Listed here are the formation energy and mean nearest-neighbour distance of 14 crystals that contain aluminium, as obtained from PBEsol calculations run in VASP. The mean atomic mass column needs no calculation, since it follows from the formula alone.

```
crystal	structure	mean atomic mass (u)	formation energy (eV/atom)	mean nearest-neighbour distance (Å)
TiAlW4	Cmmm	135	-0.01	2.69
Mn2AlInCd2Cu2	P4mm	75	0.08	2.69
AlGaIn2Sb3As	Cm	96	-0.12	2.61
AlIn3Sb2P2	Amm2	85	-0.12	2.56
Al3Pt4Ir	P3m1	132	-0.62	2.55
Al3NiRh2	P4/mmm	58	-0.94	2.53
Al6Cu2Ru	Cmcm	43	-0.21	2.50
Al7GaNi4	R3m	41	-0.44	2.43
Y6ScAlN8	P2/m	45	-1.74	2.34
AlCuSeS	I2_12_12_1	50	-0.71	2.30
Ti3AlN	Pm-3m	37	-1.05	2.21
Ti5Al3N8	C2/m	27	-1.65	2.04
Al2PN	Ima2	25	-0.73	2.03
AlNiO3	R-3	27	-1.90	1.88
```

Crystals with a higher mean atomic mass mostly have a larger mean nearest-neighbour distance as well. Compare Al3Pt4Ir with Mn2AlInCd2Cu2. The mean atomic mass of Al3Pt4Ir is higher (132 u against 75 u), while its mean nearest-neighbour distance is smaller (2.55 Å against 2.69 Å), contrary to the tendency. Likewise, AlCuSeS does not follow the tendency when set beside Al6Cu2Ru. Although AlCuSeS has a higher mean atomic mass than Al6Cu2Ru (50 u and 43 u), its mean nearest-neighbour distance is smaller, at 2.30 Å against 2.50 Å for Al6Cu2Ru.